Results for crystals of space group P4/mmm: elastic constant C11, maximum zone-centre phonon frequency without LO shift and elastic constant C12

The following table contains calculated elastic constant C11, maximum zone-centre phonon frequency without LO shift and elastic constant C12 for 11 crystals of space group P4/mmm. The calculations were done with PET-OMat-S in UPET. Calculations of this kind cannot tell whether every crystal listed here can be synthesised, and some are known only as computed structures.

| crystal | C11 (GPa) | max. phonon at Γ, no LO shift (cm⁻¹) | C12 (GPa) |
|---|---|---|---|
| CoCuSn4 | 92.0 | 166.3 | 60.1 |
| Ba2TaAlSe6 | 113.1 | 210.6 | 33.6 |
| ZnAl3Pd12 | 171.6 | 229.6 | 147.3 |
| Mn2Ni5Pt | 242.4 | 274.8 | 129.2 |
| VMn5Co4 | 254.5 | 295.6 | 125.3 |
| Ba3CaP2O | 43.7 | 317.4 | 15.8 |
| NiRuSi4 | 218.1 | 371.6 | 100.7 |
| Pt4SiGe | 253.9 | 372.3 | 193.1 |
| CoPtSi4 | 234.9 | 387.6 | 82.6 |
| TiTaC2 | 524.1 | 621.9 | 192.9 |
| Sr2ZrCrO6 | 264.4 | 758.6 | 109.6 |

I obtain the highest elastic constant C11 for TiTaC2, with 524.1 GPa, and the lowest for Ba3CaP2O, with 43.7 GPa. Crystals with a higher elastic constant C11 tend to have a higher elastic constant C12 as well, although the trend is not without exceptions. The tendency does not hold for Sr2ZrCrO6 and ZnAl3Pd12. The elastic constant C11 of Sr2ZrCrO6 is higher (264.4 GPa, against 171.6 GPa for ZnAl3Pd12). Its elastic constant C12 is lower (109.6 GPa, against 147.3 GPa).